## Calculated substitution energy, density of states near the Fermi level and change in volume per atom for indium-doped crystals

Below are 6 indium-doped crystals with their substitution energy, density of states near the Fermi level and change in volume per atom. Each value was calculated in the unnamed code with PBEsol.

```
crystal   crystal structure                      defect  substitution energy (eV)  DOS within 0.4 eV of the Fermi level (states/eV per atom)  change in volume (%)
Si3C                     Pm  In-doped, cell of 24 atoms                     0.584                                                       0.12                  3.68
PdPtGe                   Pm  In-doped, cell of 27 atoms                     0.415                                                       0.26                  1.43
SiGe2Sn                 R3m  In-doped, cell of 32 atoms                     0.213                                                       0.12                  1.53
CuAg5Sn2                 Pm  In-doped, cell of 32 atoms                    -0.163                                                       0.26                 -0.31
TiAg                 P4/nmm  In-doped, cell of 32 atoms                    -0.214                                                       0.61                  0.79
Cu2GeS3                Imm2  In-doped, cell of 30 atoms                    -0.500                                                       0.24                  1.41
```

The highest substitution energy belongs to In-doped Si3C (0.584 eV). The lowest substitution energy belongs to In-doped Cu2GeS3 (-0.500 eV). In most cases, the substitution energy is higher where the change in volume per atom is larger. This is a tendency, not a rule. In-doped Cu2GeS3 is an exception. Its change in volume per atom is larger than that of In-doped CuAg5Sn2 (1.41 % against -0.31 %). Yet its substitution energy is lower: -0.500 eV against -0.163 eV. The change in volume per atom is almost equal for In-doped PdPtGe and In-doped Cu2GeS3, at 1.43 % and 1.41 %. The substitution energy is not: 0.415 eV for In-doped PdPtGe, -0.500 eV for In-doped Cu2GeS3.